### Record of elastic constant C33, bulk modulus and Young's modulus for crystals of space group P-3m1

For 11 crystals of space group P-3m1, the elastic constant C33, bulk modulus and Young's modulus were calculated with SevenNet-0 using SevenNet. The results are tabulated below.

```json
[
  {"crystal": "TaMoC2", "C33 (GPa)": 583, "bulk modulus (GPa)": 302.8, "Young's modulus (GPa)": 302},
  {"crystal": "Zr2NbO6", "C33 (GPa)": 292, "bulk modulus (GPa)": 213.1, "Young's modulus (GPa)": 223},
  {"crystal": "CoNiP2", "C33 (GPa)": 234, "bulk modulus (GPa)": 211.9, "Young's modulus (GPa)": 106},
  {"crystal": "YSc2N3", "C33 (GPa)": 328, "bulk modulus (GPa)": 189.9, "Young's modulus (GPa)": 261},
  {"crystal": "CoNiAsP", "C33 (GPa)": 185, "bulk modulus (GPa)": 167.0, "Young's modulus (GPa)": 89},
  {"crystal": "LaLuAl2O6", "C33 (GPa)": 269, "bulk modulus (GPa)": 160.6, "Young's modulus (GPa)": 163},
  {"crystal": "LaSc2BiO6", "C33 (GPa)": 193, "bulk modulus (GPa)": 142.7, "Young's modulus (GPa)": 139},
  {"crystal": "Ba3Sc2HfO9", "C33 (GPa)": 196, "bulk modulus (GPa)": 122.5, "Young's modulus (GPa)": 158},
  {"crystal": "K2PtC2", "C33 (GPa)": 230, "bulk modulus (GPa)": 30.9, "Young's modulus (GPa)": 36},
  {"crystal": "Rb2PtC2", "C33 (GPa)": 199, "bulk modulus (GPa)": 27.8, "Young's modulus (GPa)": 31},
  {"crystal": "Cs2LiFeF6", "C33 (GPa)": 61, "bulk modulus (GPa)": 21.6, "Young's modulus (GPa)": 19}
]
```

- The elastic constant C33 was highest for TaMoC2 (583 GPa) and lowest for Cs2LiFeF6 (61 GPa).
- A higher elastic constant C33 tended to go with a higher Young's modulus in this table.
- K2PtC2 and LaSc2BiO6 were one exception. Although K2PtC2 had the higher elastic constant C33 (230 GPa, against 193 GPa for LaSc2BiO6), its Young's modulus of 36 GPa was lower than the 139 GPa of LaSc2BiO6.
- For the 3 crystals that contain carbon, the mean elastic constant C33 came to 337 GPa. For the remaining crystals it came to 220 GPa.
- Similar elastic constant C33 did not mean similar Young's modulus here. For Ba3Sc2HfO9 and Rb2PtC2 the elastic constant C33 was 196 GPa and 199 GPa, while the Young's modulus was 158 GPa and 31 GPa.